## Data on crystals of space group Amm2: effective hole mass, maximum zone-centre phonon frequency without LO shift and volume per atom

The values in this table are calculated effective hole mass, maximum zone-centre phonon frequency without LO shift and volume per atom for 13 crystals of space group Amm2, obtained with r2SCAN as implemented in the unnamed plane-wave code.

| crystal | hole mass (mₑ) | max. phonon at Γ, no LO shift (cm⁻¹) | volume per atom (Å³) |
|---|---|---|---|
| ScVPb2O6 | 0.6 | 839 | 13.72 |
| AlGa2InSb4 | 0.1 | 313 | 30.55 |
| Al4SbAs3 | 0.3 | 381 | 24.46 |
| Al2Ga2SbP3 | 0.2 | 416 | 22.44 |
| MgZnCd2O4 | 0.5 | 518 | 13.88 |
| Hf2SnPbO6 | 0.6 | 744 | 14.31 |
| CaHf2SnO6 | 1.6 | 795 | 14.05 |
| BaSn2PbO6 | 1.4 | 702 | 13.92 |
| ScPb2SbO6 | 0.7 | 727 | 13.55 |
| CsCN | 2.0 | 2132 | 25.60 |
| Al4As3P | 0.3 | 405 | 22.27 |
| SiPN3 | 0.7 | 1150 | 10.80 |
| Al2Ga2SbAs3 | 0.2 | 360 | 24.37 |

The maximum zone-centre phonon frequency without LO shift and the effective hole mass tend to rise together: a higher maximum zone-centre phonon frequency without LO shift usually goes with a larger effective hole mass. ScVPb2O6 departs from this pattern relative to BaSn2PbO6. Its maximum zone-centre phonon frequency without LO shift is higher, 839 cm⁻¹ against 702 cm⁻¹, while its effective hole mass is smaller, 0.6 mₑ against 1.4 mₑ. The effective hole mass is largest for CsCN (2.0 mₑ) and smallest for AlGa2InSb4 (0.1 mₑ).